### Shear modulus and longitudinal speed of sound of crystals of space group P3m1

The following table summarizes the shear modulus and longitudinal speed of sound of 14 crystals of space group P3m1, as calculated with UPET at the PET-OMat-S level.

| crystal | shear modulus (GPa) | longitudinal speed of sound (km/s) |
|---|---|---|
| ZrHfAlN3 | 141.54 | 7.07 |
| Zr3Hf2NbN6 | 140.11 | 6.76 |
| HfMoN | 101.46 | 5.51 |
| B6Sb5As | 84.38 | 6.04 |
| GaIn2N3 | 63.42 | 5.77 |
| LuSc3Os8 | 61.55 | 4.57 |
| TiVC | 59.86 | 7.04 |
| Ge5C3 | 53.96 | 5.64 |
| AlCoAg | 40.33 | 4.71 |
| In2CS | 33.30 | 4.49 |
| Al2GaSbAs2 | 32.81 | 4.84 |
| CdSnP2 | 21.84 | 4.18 |
| MgCdHgS3 | 17.13 | 4.00 |
| Cd4Hg2SeS5 | 16.80 | 3.59 |

A higher shear modulus is generally accompanied by a higher longitudinal speed of sound, although the trend is not strict. This tendency does not hold for HfMoN and TiVC. Although HfMoN has the higher shear modulus of the two (101.46 GPa against 59.86 GPa), its longitudinal speed of sound, 5.51 km/s, is lower than that of TiVC, 7.04 km/s. The highest shear modulus in the table is found for ZrHfAlN3 (141.54 GPa), and the lowest for Cd4Hg2SeS5 (16.80 GPa).